A table of 11 sheets that contain sulfur is given below, with the electron affinity and mean nearest-neighbour distance of each. These quantities were computed with PBE, and the unnamed code was used for the calculations.

```
crystal,electron affinity (eV),mean nearest-neighbour distance (Å)
SiS2,3.174,2.1455
Si2Se3S,3.220,2.2271
ZnAu2SiS4,3.594,2.2358
Ga2In2Te2SeS,4.311,2.5477
CoC2S2N2,4.783,1.4071
Sc4Te4SeS,4.798,2.7166
Hf4PtTe2S8,4.912,2.5494
Zr4Se7S,5.151,2.6673
Zr3HfS8,5.274,2.5628
Sn2Se3S,5.297,2.6855
HfSn2SeS5,5.589,2.5813
```

It can be seen that mean nearest-neighbour distance and electron affinity mostly rise together: the crystals with a larger mean nearest-neighbour distance usually have a larger electron affinity. The trend does not hold everywhere. Compared with Zr3HfS8, Sc4Te4SeS has a larger mean nearest-neighbour distance (2.7166 Å against 2.5628 Å), but its electron affinity is smaller (4.798 eV against 5.274 eV). A further exception is found for Si2Se3S and CoC2S2N2. The larger mean nearest-neighbour distance is held by Si2Se3S (2.2271 Å against 1.4071 Å), yet its electron affinity is smaller: 3.220 eV compared with 4.783 eV for CoC2S2N2.